**Calculated effective electron mass and band gap for crystals of space group P2_1/c**

I calculated the effective electron mass and band gap for 13 crystals of space group P2_1/c with PBEsol, using Quantum ESPRESSO 7.5, and put the results in the table below.

| crystal | electron mass (mₑ) | band gap (eV) |
|---|---|---|
| CuBO2 | 1.23 | 1.58 |
| KLa2TaO6 | 0.89 | 4.09 |
| BaPS3 | 1.22 | 3.03 |
| NaCO2 | 2.97 | 3.36 |
| LaCuS2 | 0.46 | 1.19 |
| RuSbS | 0.63 | 0.93 |
| BaSc2ZrO6 | 1.07 | 3.24 |
| Cs3AlO3 | 0.41 | 2.56 |
| ScOF | 2.39 | 4.55 |
| SrSc2ZrO6 | 1.25 | 3.05 |
| Ca2ZrSnS6 | 0.49 | 0.69 |
| CaSc2ZrO6 | 1.40 | 3.25 |
| LiSe2C | 0.61 | 0.45 |

Of all the crystals listed, NaCO2 has the largest effective electron mass and Cs3AlO3 the smallest effective electron mass: 2.97 mₑ and 0.41 mₑ, respectively. As a rule, a larger effective electron mass goes along with a larger band gap in this table, though it doesn't hold for every pair.

It doesn't hold for SrSc2ZrO6 and KLa2TaO6. With 1.25 mₑ against 0.89 mₑ, SrSc2ZrO6 has the larger effective electron mass of the two, yet its band gap (3.05 eV) is smaller than that of KLa2TaO6 (4.09 eV). For CaSc2ZrO6 1.40 mₑ, SrSc2ZrO6 1.25 mₑ, BaSc2ZrO6 1.07 mₑ, where only one element is replaced by the next one down its group, the effective electron mass decreases steadily.